Calculations with PBEsol, run in ABINIT 10.8.3, supply the formation energy, minimum direct gap and effective hole mass of the 9 crystals of four elements in the table.

```
crystal     structure  formation energy (eV/atom)  minimum direct gap (eV)  hole mass (mₑ)
AlIn2AsP2        P3m1                     −0.2708                     0.63           0.142
LiSiBSe4          I-4                     −0.4976                     2.56           0.539
LiSiBS4           I-4                     −0.7754                     2.90           0.600
Mg2ZnCdSe4       P3m1                     −0.8970                     1.20           0.375
Y2ScInN4          R3m                     −1.4014                     1.44           0.427
Al2Ga2SnO8       C2/m                     −2.3170                     2.79           3.065
ZrSi2GeO8        Imm2                     −2.5521                     2.63           1.583
Sr2TiSnO6       Fm-3m                     −2.7616                     3.23           1.081
SrMgTi2O6       I-42m                     −3.0434                     2.31           1.070
```

At the top of the range in formation energy stands AlIn2AsP2 with −0.2708 eV/atom. At the bottom stands SrMgTi2O6 with −3.0434 eV/atom. Crystals with a larger effective hole mass tend to have a lower formation energy. One exception involves Al2Ga2SnO8 and SrMgTi2O6. Although Al2Ga2SnO8 has the larger effective hole mass, with 3.065 mₑ against 1.070 mₑ, its formation energy of −2.3170 eV/atom is higher than that of SrMgTi2O6, −3.0434 eV/atom. Averaged over the 4 crystals that contain oxygen, the formation energy comes to −2.6685 eV/atom, compared with −0.7684 eV/atom for the rest.